Calculations with LDA, carried out in GPAW 26.7.0, provide the electron affinity and minimum direct gap of the 14 films that contain gallium listed below. All crystal structures had been relaxed with PBEsol before the present calculations were made.

| crystal | crystal structure | film | electron affinity (eV) | minimum direct gap (eV) |
|---|---|---|---|---|
| AlGa2As2N(100) | I-4m2 | 3.7 Å | 4.522 | 0.42 |
| CaLiGaAs2(11-20) | P3m1 | 6.2 Å | 3.901 | 0.66 |
| Ga4Sb2AsP(11-20) | – | 8 Å, P at the surface | 4.242 | 0.89 |
| GaAgSe2(110) | I-42d | 6.3 Å | 4.606 | 1.35 |
| GaAlSb2(11-20) | R3m | 4.3 Å | 3.798 | 1.43 |
| AlGa2As2P(010) | Imm2 | 11.9 Å | 4.335 | 1.49 |
| AlGaInP3(11-20) | P3m1 | 7.9 Å | 4.388 | 1.51 |
| Ga3SbAsP(11-20) | P3m1 | 4.1 Å | 4.023 | 1.60 |
| Al2GaP3(010) | Imm2 | 11.6 Å | 4.428 | 1.73 |
| GaN(110) | zinc blende | 9.5 Å | 4.486 | 1.74 |
| GaCuSe2(110) | I-42d | 4.0 Å | 3.775 | 1.88 |
| CsGaSe3(010) | P2_1/c | 6.4 Å | 2.613 | 2.01 |
| Ga2O3(0001) | R-3c | 4.5 Å | 4.123 | 2.44 |
| GaHO2(010) | Pnma | 7.4 Å | 4.513 | 2.47 |

The minimum direct gap and the electron affinity of these crystals do not appear to be related in any clear way. For the 5 crystals in the table that contain arsenic, the mean minimum direct gap amounts to 1.01 eV. The remaining crystals average 1.84 eV.